This section reports the defect formation energy and maximum atomic spin moment of 13 germanium vacancies in crystals that contain germanium. The values were computed at the PBEsol level using GPAW.

```
crystal    crystal structure                                                                                defect  defect formation energy (eV)  max. spin moment of an atom (μB)
GeSnO4                  Pnc2                                                          Ge vacancy, cell of 23 atoms                         11.61                              0.34
Mg2GeSnO6                 R3                                                          Ge vacancy, cell of 39 atoms                         11.60                              0.34
MgGeO3                   R-3                                                          Ge vacancy, cell of 39 atoms                         11.54                              0.35
Mg2SiGeO6                 R3                                                          Ge vacancy, cell of 39 atoms                         10.91                              0.34
YNbGe2O8                 I-4                                            Ge vacancy (site 1 of 2), cell of 23 atoms                         10.01                              0.42
Si3Ge3N8                R-3m                                            Ge vacancy (4-fold site), cell of 27 atoms                          8.18                              0.20
V6GaGe                  Pm-3                                                          Ge vacancy, cell of 31 atoms                          4.68                              0.00
SiGe                    P3m1  Ge vacancy (site 1 of 3), +1.5% biaxial strain in the (0001) plane, cell of 23 atoms                          3.14                              0.01
Ge                  P6_3/mmc                Ge vacancy, +1.5% biaxial strain in the (0001) plane, cell of 35 atoms                          2.35                              0.00
Si11Ge3                  R3m                                           Ge vacancy (next to 4 Ge), cell of 41 atoms                          2.09                              0.00
MnGeO3                   R-3                                                          Ge vacancy, cell of 39 atoms                          2.02                              4.27
FeCo2Ge              Heusler                                                          Ge vacancy, cell of 31 atoms                          1.96                              2.82
FeGe                   P2_13                                                          Ge vacancy, cell of 31 atoms                          1.64                              1.80
```

No clear trend connects the maximum atomic spin moment with the defect formation energy here.